# Crystals that contain iron: net spin moments per atom

We calculate the net spin moments per atom of 16 crystals that contain iron with LDA, running SIESTA, and collect the results in this table. We take the crystal structures from relaxations carried out with PBEsol. The mean atomic mass does not come from the calculations. It follows directly from the formula.

```
crystal               net moment per atom (μB)  mean atomic mass (u)
FeCuRh4S8 (F-43m)                         0.27                  56.3
FeNi (WC type)                            1.46                  57.3
Fe2CoNi (Cmcm)                            1.87                  57.3
FeRh2Se4 (P-1)                            0.00                  82.5
TlFeNiTeS (C222_1)                        0.40                  95.7
Fe2Ni (Cmme)                              1.67                  56.8
Fe2CoNi3Pt2 (Pmmm)                        1.27                  92.1
ZnCrFeCo (F-43m)                          1.62                  58.0
FePd (R-3m)                               1.57                  81.1
FeNi (CsCl type)                          1.71                  57.3
MnFe4Ni8PdPt2 (Fmm2)                      1.30                  77.8
FeNiB (Ima2)                              0.66                  41.8
MnFeNiPt (R3m)                            1.67                  91.1
FeCoNiCu (Pmm2)                           1.15                  59.3
FeGe2 (P4/mmm)                            0.04                  67.0
K2FeAgF6 (Fm-3m)                          0.49                  35.6
```

The table's largest net spin moment per atom belongs to Fe2CoNi (1.87 μB), its smallest to FeRh2Se4 (0.00 μB). The mean atomic mass varies without any clear dependence on the net spin moment per atom. Averaged over the 10 crystals that contain nickel, the net spin moment per atom comes to 1.32 μB. The other crystals give a mean of 0.67 μB.